The table lists 11 crystals with the half-Heusler structure with their longitudinal speed of sound and lattice parameter a. All values were calculated with LDA in SIESTA.

| crystal | longitudinal speed of sound (km/s) | a (Å) |
|---|---|---|
| LiCdN | 5.03 | 5.251 |
| NbNiSi | 6.82 | 5.582 |
| ZrCoP | 6.86 | 5.610 |
| VRuSi | 6.08 | 5.636 |
| VFeSb | 6.11 | 5.696 |
| LiAlGe | 6.41 | 5.918 |
| ZnGaAu | 3.46 | 5.981 |
| NaAlGe | 5.53 | 6.242 |
| YNiBi | 4.42 | 6.335 |
| YPdBi | 4.02 | 6.581 |
| YPtBi | 3.88 | 6.615 |

- A higher longitudinal speed of sound tends to go with a smaller lattice parameter a. The rule does not hold for every pair.
- Against the trend, the lattice parameter a of LiAlGe is larger than that of LiCdN, at 5.918 Å against 5.251 Å. This holds although the longitudinal speed of sound of LiAlGe is higher, at 6.41 km/s against 5.03 km/s.
- YNiBi is a further exception. Its longitudinal speed of sound is higher than that of ZnGaAu, at 4.42 km/s against 3.46 km/s. Its lattice parameter a is nevertheless larger, at 6.335 Å against 5.981 Å.
- The longitudinal speed of sound ranges from 3.46 km/s for ZnGaAu to 6.86 km/s for ZrCoP.
- For the 3 crystals that contain yttrium, the longitudinal speed of sound averages 4.11 km/s. For all others it averages 5.79 km/s.